# Table of band gaps for crystals of four elements

Here the calculated band gaps are shown for 15 crystals of four elements. The values come from TPSS calculations carried out in VASP. The crystal structures used here were relaxed beforehand with PBE. No calculation is involved in the mean atomic mass, which is obtained from the formula.

```
crystal,band gap (eV),mean atomic mass (u)
ZrSi4GeN8 (Pm),2.57,27.7
NbInGe2O6 (Amm2),2.50,44.9
AlGa2InO6 (Cm),1.76,37.7
HfTiGe2O6 (Pmm2),1.64,46.8
Na4BiSb3Se8 (R-3m),1.03,81.1
KHf2FeO6 (Amm2),0.68,54.8
CuBiSeO (P4/nmm),0.31,91.9
Y2Sc4AlN7 (C2/m),0.23,34.5
ZrHf2TiSe8 (C222),0.00,94.0
Mg2TiGeSe6 (R3),0.00,64.3
In4BSb4As (R3m),0.00,103.2
ZrTa4WC6 (P3m1),0.00,89.2
Fe3CoNi4Pt4 (Pmm2),0.00,103.5
Zr2SnPbH6 (Amm2),0.00,51.4
TiTa2WO8 (Pm),0.00,60.1
```

In this table, a higher mean atomic mass mostly goes along with a smaller band gap. This does not hold for CuBiSeO and Zr2SnPbH6. Although CuBiSeO has the higher mean atomic mass of the two (91.9 u against 51.4 u), its band gap is larger, at 0.31 eV against 0.00 eV. Among the crystals, 4 contain germanium. Their mean band gap is 1.68 eV, compared with 0.36 eV for the remaining ones.